For 6 point defects in crystals that contain chlorine, the maximum shift of a host atom, outward shift of the neighbours and defect formation energy were calculated with WC. The program used was SIESTA 5.4.2. The table below shows the results.

<table>
<tr><th>crystal</th><th>crystal structure</th><th>defect</th><th>max. shift of a host atom (Å)</th><th>mean outward shift of neighbours (Å)</th><th>defect formation energy (eV)</th></tr>
<tr><td>Ba3CaCl4F4</td><td>I4mm</td><td>Ba vacancy (site 1 of 2), cell of 23 atoms</td><td>2.14</td><td>0.288</td><td>9.82</td></tr>
<tr><td>CdCl2</td><td>–</td><td>Cd vacancy, sheet, cell of 35 atoms</td><td>0.06</td><td>0.059</td><td>5.84</td></tr>
<tr><td>K2BrCl</td><td>P4/mmm</td><td>K vacancy (next to 2 Br and 4 Cl), cell of 31 atoms</td><td>0.19</td><td>0.130</td><td>5.51</td></tr>
<tr><td>LiCl</td><td>Immm</td><td>Cl vacancy, +1.5% biaxial strain in the (110) plane, cell of 53 atoms</td><td>0.05</td><td>-0.044</td><td>4.93</td></tr>
<tr><td>Sr2SbCl</td><td>P3m1</td><td>Sr vacancy (6-fold site), cell of 35 atoms</td><td>1.23</td><td>0.573</td><td>4.31</td></tr>
<tr><td>ZnGeCl6</td><td>–</td><td>Ge-on-Zn antisite, sheet, cell of 32 atoms</td><td>0.19</td><td>0.180</td><td>1.20</td></tr>
</table>

The highest defect formation energy in the table belongs to the Ba vacancy in Ba3CaCl4F4 (9.82 eV), and the lowest to the Ge-on-Zn antisite in ZnGeCl6 (1.20 eV). There is no clear trend linking the defect formation energy to the maximum shift of a host atom in this set of crystals.